Density and volume per atom of crystals that contain tantalum

Calculated density and volume per atom are given for 10 crystals that contain tantalum. The calculations were done with PBE in VASP 6.6.1. Unlike the other columns, the mean atomic mass is taken from the formula. No calculation is needed for it.

| crystal | structure | density (g/cm³) | volume per atom (Å³) | mean atomic mass (u) |
|---|---|---|---|---|
| Ta2BeP4 | P4/mmm | 8.04 | 14.6 | 70.69 |
| TaSi2 | CdI2 type | 8.46 | 15.5 | 79.04 |
| Ta3B2N | P4/mmm | 12.07 | 13.3 | 96.41 |
| TaGe3 | Cu3Au type | 9.42 | 17.6 | 99.71 |
| TaGe3 | I4/mmm | 9.45 | 17.5 | 99.71 |
| Zr2Ta3O2 | P6/mmm | 9.81 | 18.3 | 108.19 |
| Ta2Si | P6/mmm | 12.65 | 17.1 | 129.99 |
| Ta2Rh | P4/mmm | 13.20 | 19.5 | 154.94 |
| Ta3I2 | P6/mmm | 6.89 | 38.4 | 159.33 |
| Ta3Mo | I4/mmm | 14.79 | 17.9 | 159.70 |

A tendency is seen between mean atomic mass and volume per atom. Where the mean atomic mass is higher, the volume per atom is mostly larger too. Ta2Si is an exception. Its mean atomic mass is higher than that of TaGe3 (Cu3Au type) (129.99 u against 99.71 u). Yet its volume per atom, 17.1 Å³, is smaller than that of TaGe3 (Cu3Au type), 17.6 Å³. The tendency is likewise broken by Ta3Mo and Ta2Rh. For Ta3Mo, a mean atomic mass of 159.70 u is obtained. For Ta2Rh, 154.94 u is obtained. So Ta3Mo has the higher mean atomic mass. Its volume per atom of 17.9 Å³ is still smaller than that of Ta2Rh (19.5 Å³). For Ta3I2, the mean atomic mass is 159.33 u, and for Ta3Mo, 159.70 u. These are nearly the same. The volume per atom values, 38.4 Å³ and 17.9 Å³, are not. The volume per atom ranges from 13.3 Å³ for Ta3B2N to 38.4 Å³ for Ta3I2.